# Calculated band gap, mean nearest-neighbour distance and lattice parameter c for crystals of space group I-4 that contain oxygen

We calculated the band gap, mean nearest-neighbour distance and lattice parameter c of 6 crystals of space group I-4 that contain oxygen with PBE+D3, using CP2K, and the results are collected in the table.

| crystal | band gap (eV) | mean nearest-neighbour distance (Å) | c (Å) |
|---|---|---|---|
| AlPO4 | 5.8 | 1.578 | 7.3935 |
| GaPO4 | 4.6 | 1.601 | 7.4809 |
| BaSrAu4O8 | 1.4 | 2.127 | 10.3052 |
| BPO4 | 7.3 | 1.488 | 6.7061 |
| AlNO4 | 5.7 | 1.452 | 6.4536 |
| BAsO4 | 4.4 | 1.525 | 6.8686 |

Of all the crystals listed, BaSrAu4O8 has the largest lattice parameter c (10.3052 Å) and AlNO4 the smallest (6.4536 Å). Sorting the crystals by lattice parameter c gives exactly the same order as sorting them by mean nearest-neighbour distance, with no exception. Consider the series BPO4 6.7061 Å, AlPO4 7.3935 Å, GaPO4 7.4809 Å. Only one element changes, moving down its group, and each step brings a larger value of the lattice parameter c.

Band gaps calculated with PBE+D3 are usually smaller than measured ones.